Crystals of space group P-1 that contain oxygen: Poisson's ratio, transverse speed of sound and lattice parameter a

Below you will find 11 crystals of space group P-1 that contain oxygen, each with its Poisson's ratio, transverse speed of sound and lattice parameter a as calculated in LAMMPS with rigid-ion Morse.

\begin{tabular}{lrrr}
\hline
crystal & Poisson's ratio & transverse speed of sound (km/s) & a (Å) \\
\hline
Li4GeO4 & 0.294 & 3.3 & 5.20 \\
ZrGe2SnO8 & 0.293 & 4.4 & 4.93 \\
ZrTiSiSnO8 & 0.291 & 4.8 & 4.61 \\
ZrSi2GeO8 & 0.291 & 5.3 & 4.46 \\
Si2GeSnO8 & 0.284 & 5.0 & 4.43 \\
TiSiSn2O8 & 0.276 & 4.6 & 4.61 \\
SiGe2SnO8 & 0.274 & 4.9 & 4.47 \\
Ti2GeSnO8 & 0.261 & 5.0 & 4.58 \\
BaGe2O5 & 0.243 & 3.2 & 5.52 \\
ZnGe2O5 & 0.231 & 3.5 & 5.15 \\
MgGe2O5 & 0.226 & 3.6 & 5.13 \\
\hline
\end{tabular}

- On the whole, the transverse speed of sound goes down as the lattice parameter a goes up: where the lattice parameter a is larger, the transverse speed of sound is mostly lower.
- Compare ZrSi2GeO8 with Si2GeSnO8: the lattice parameter a is 4.46 Å for ZrSi2GeO8 and 4.43 Å for Si2GeSnO8, so ZrSi2GeO8 has the larger lattice parameter a. Even so, its transverse speed of sound of 5.3 km/s is higher than the 5.0 km/s of Si2GeSnO8.
- The 5 crystals that contain silicon have a mean lattice parameter a of 4.52 Å, the others one of 5.08 Å.
- The lattice parameter a ranges from 4.43 Å for Si2GeSnO8 up to 5.52 Å for BaGe2O5.